Calculated band gaps of crystals of four elements

For 8 crystals of four elements, the band gaps were calculated with WC, using GPAW 26.7.0, and the results are collected in the table. Lattice and atomic positions were taken from an earlier relaxation carried out with r2SCAN. Mean atomic masses were worked out from the formulas and do not depend on the method of calculation. Measured band gaps are usually larger than those calculated with WC.

```
crystal      structure  band gap (eV)  mean atomic mass (u)
Al3GaSbAs3          Pm           0.23                 62.15
AlCuPt2F12         P-1           0.73                 44.29
NaNb2AgO6           R3           2.08                 41.27
WMoSi2Ge2         Cmm2           0.00                 80.20
TaZn2SbAs4        Pmm2           0.00                 91.64
Ti2SnPb3O9      P4/mmm           1.73                 65.34
ZrTa5Ge3C3        P3m1           0.00                104.16
Si3Ge2Pb3C4         Cm           0.00                 74.93
```

If only the 3 crystals that contain germanium are taken, the mean band gap is 0.00 eV. For the crystals that remain it is 0.95 eV. In most pairs of crystals, the one with the higher mean atomic mass has the smaller band gap. Ti2SnPb3O9 and Al3GaSbAs3 go against this tendency: Ti2SnPb3O9 has the higher mean atomic mass (65.34 u against 62.15 u), yet its band gap is larger, 1.73 eV against 0.23 eV.